The following table gives the degree of spin polarisation near the Fermi level and net spin moment per atom of 13 crystals that contain nitrogen. Every value in it was calculated with r2SCAN in the unnamed code. Before these calculations, the structures had been relaxed with another method, namely PBE.

| crystal | degree of spin polarisation (%) | net moment per atom (μB) |
|---|---|---|
| ZrTi3VN5 (I4mm) | 9.00 | 0.167 |
| TiWCN (P3m1) | 27.83 | 0.240 |
| ZrTi3CrN5 (I4mm) | 6.34 | 0.246 |
| Nb4CrN5 (C2/m) | 4.65 | 0.255 |
| ZrNb2Cr2N5 (Imm2) | 1.56 | 0.552 |
| Nb3Cr2N5 (C2/m) | 13.65 | 0.555 |
| Sc2Fe2N3Cl3 (P-6m2) | 58.44 | 0.756 |
| La2Mn2N3Cl3 (P-6m2) | 11.68 | 0.759 |
| Mn6Zn2BN (P4/mmm) | 16.06 | 1.888 |
| Fe7NiN2 (P4/mmm) | 65.86 | 1.962 |
| Fe7CoN2 (P4/mmm) | 74.28 | 2.070 |
| Fe8CN (Fm-3m) | 53.14 | 2.159 |
| MnFe7N2 (P4/mmm) | 62.77 | 2.248 |

I find the largest net spin moment per atom for MnFe7N2, at 2.248 μB, and the smallest for ZrTi3VN5, at 0.167 μB. On the whole, crystals with a larger net spin moment per atom also have a higher degree of spin polarisation near the Fermi level, though the rule is not strict. Compare ZrNb2Cr2N5 and ZrTi3VN5. The net spin moment per atom is 0.552 μB for ZrNb2Cr2N5 and 0.167 μB for ZrTi3VN5, the degree of spin polarisation near the Fermi level 1.56 % and 9.00 %. Here the crystal with the larger net spin moment per atom has the lower degree of spin polarisation near the Fermi level, contrary to the trend. I would single out Sc2Fe2N3Cl3 and La2Mn2N3Cl3: close in net spin moment per atom (0.756 μB, 0.759 μB), clearly apart in degree of spin polarisation near the Fermi level (58.44 %, 11.68 %).